## Calculated effective electron mass and band gap of crystals of four elements

The table lists the calculated effective electron mass and band gap of 11 crystals of four elements. All values were obtained with GLLB-SC in GPAW 26.7.0. Before these calculations, all structures had been relaxed with LDA. Some of these crystals exist only on paper. Calculations like these do not show which of them can be made.

| crystal | electron mass (mₑ) | band gap (eV) |
|---|---|---|
| AlGaIn2As4 (Pmm2) | 0.06 | 1.1 |
| ZnCd3Te2Se2 (Cmm2) | 0.10 | 1.4 |
| Mg3Cd4HgTe8 (Pm) | 0.13 | 1.8 |
| MgZn3Cd2Se6 (P31m) | 0.14 | 2.3 |
| Mg2Zn3CdSe6 (P31m) | 0.16 | 2.8 |
| Zn5CdSe3S3 (Cm) | 0.16 | 2.3 |
| Zn4SiGe3N8 (P1) | 0.24 | 3.8 |
| Zn2SiGeN4 (Pc) | 0.28 | 4.5 |
| CdPbTeSe (P3m1) | 0.37 | 1.2 |
| Ba4Zr3HfO12 (Im-3m) | 0.56 | 6.3 |
| Li2NbBiO6 (R3) | 0.82 | 3.4 |

As a tendency, the crystals with the larger effective electron masses also have the larger band gaps. The tendency does not hold for CdPbTeSe compared with MgZn3Cd2Se6. Although the effective electron mass of CdPbTeSe is larger, at 0.37 mₑ against 0.14 mₑ, its band gap of 1.2 eV is smaller than the 2.3 eV of MgZn3Cd2Se6. Splitting the table gives 6 crystals that contain cadmium, with a mean effective electron mass of 0.18 mₑ. The other crystals average 0.39 mₑ.